# Table of lattice parameter a, density and density of states near the Fermi level for crystals of the Cu3Au type

Here we give the lattice parameter a, density and density of states near the Fermi level of 10 crystals of the Cu3Au type. The values come from PBEsol calculations in GPAW 26.7.0.

| crystal | a (Å) | density (g/cm³) | DOS within 0.2 eV of the Fermi level (states/eV per atom) |
|---|---|---|---|
| TiAl3 | 3.9527 | 3.463 | 0.58 |
| Ti3Sn | 4.1093 | 6.277 | 1.36 |
| TiZn3 | 3.8541 | 7.077 | 0.77 |
| ZnCd3 | 4.2492 | 8.714 | 0.34 |
| V3Pt | 3.7919 | 10.596 | 1.54 |
| Fe3W | 3.5818 | 12.697 | 1.06 |
| Co3W | 3.5569 | 13.308 | 0.77 |
| Co3Ir | 3.5628 | 13.549 | 1.54 |
| TaRh3 | 3.8550 | 14.193 | 0.53 |
| Au3As | 4.1326 | 15.666 | 0.35 |

Of all crystals here, ZnCd3 has the largest lattice parameter a. Its value is 4.2492 Å. The smallest lattice parameter a belongs to Co3W, with 3.5569 Å. The lattice parameter a and the density of states near the Fermi level tend to move in opposite ways. A larger lattice parameter a usually comes with a lower density of states near the Fermi level. Co3W and V3Pt are a counterexample. With 3.7919 Å against 3.5569 Å, V3Pt has the larger lattice parameter a. But its density of states near the Fermi level is higher: 1.54 states/eV per atom, against 0.77 states/eV per atom for Co3W. Compare Ti3Sn with TiZn3 as well. Their lattice parameters a are 4.1093 Å and 3.8541 Å, so the lattice parameter a of Ti3Sn is larger. Their densities of states near the Fermi level are 1.36 states/eV per atom and 0.77 states/eV per atom. The density of states near the Fermi level of Ti3Sn is thus higher, which again goes against the trend. Compare Co3W with Co3Ir. Their lattice parameter a is close, 3.5569 Å and 3.5628 Å. But the density of states near the Fermi level is 0.77 states/eV per atom for Co3W and 1.54 states/eV per atom for Co3Ir.